The volume per atom and formation energy shown here for 7 crystals that contain platinum come from PET-MAD-S 1.6 calculations run in UPET.

```
crystal       structure  volume per atom (Å³)  formation energy (eV/atom)
Al2PtIr         Heusler                13.996                       −0.98
Hf4PdPt3Ge4       P-43m                19.062                       −0.97
Sr2HgPt             R3m                36.440                       −0.60
InPt3        Cu3Au type                16.186                       −0.44
Cu2Pt              C2/m                12.955                       −0.15
CuPt               C2/m                13.637                       −0.13
CdPtAs2             R3m                24.394                        0.01
```

With 36.440 Å³, Sr2HgPt has the largest volume per atom listed, while Cu2Pt has the smallest at 12.955 Å³. For this set of crystals, volume per atom and formation energy vary without any clear connection.